## Current results on minimum optical phonon frequency, minimum direct gap and maximum zone-centre phonon frequency without LO shift for crystals that contain copper

In this round I calculated minimum optical phonon frequency, minimum direct gap and maximum zone-centre phonon frequency without LO shift for 7 crystals that contain copper using CP2K with optB88-vdW, and I list the values here.

```
crystal            min. optical phonon at Γ (cm⁻¹)  minimum direct gap (eV)  max. phonon at Γ, no LO shift (cm⁻¹)
CuScO2 (R-3m)                                113.3                    2.120                                 677.7
AlCu2BS4 (I-4)                                57.9                    2.054                                 581.3
CuH (wurtzite)                                98.6                    1.727                                1088.0
LiCuBrCl (P3m1)                               24.7                    0.976                                 373.0
CuBiTeCl2 (Cmcm)                             -42.3                    1.168                                 276.3
HfZnCu2S4 (I-42m)                             48.5                    1.170                                 363.4
LiCuCl2 (P4/mmm)                              45.0                    1.550                                 222.3
```

Among these results, CuBiTeCl2 has the lowest minimum optical phonon frequency (-42.3 cm⁻¹) and CuScO2 the highest minimum optical phonon frequency (113.3 cm⁻¹). I see a general tendency for a larger minimum direct gap to go with a higher minimum optical phonon frequency. I note an exception in AlCu2BS4 compared with CuH: its minimum direct gap is larger (2.054 eV versus 1.727 eV), while its minimum optical phonon frequency is lower (57.9 cm⁻¹ versus 98.6 cm⁻¹). For the 3 entries that contain chlorine, I get a mean minimum optical phonon frequency of 9.1 cm⁻¹. The other crystals give a mean of 79.6 cm⁻¹. CuBiTeCl2 and HfZnCu2S4 have nearly the same minimum direct gap (1.168 eV and 1.170 eV), yet their minimum optical phonon frequency differs clearly, at -42.3 cm⁻¹ against 48.5 cm⁻¹.

The phonon frequencies below follow the usual convention, with imaginary frequencies shown as negative. When I find a negative frequency, I take it to mean that the structure is unstable in this form.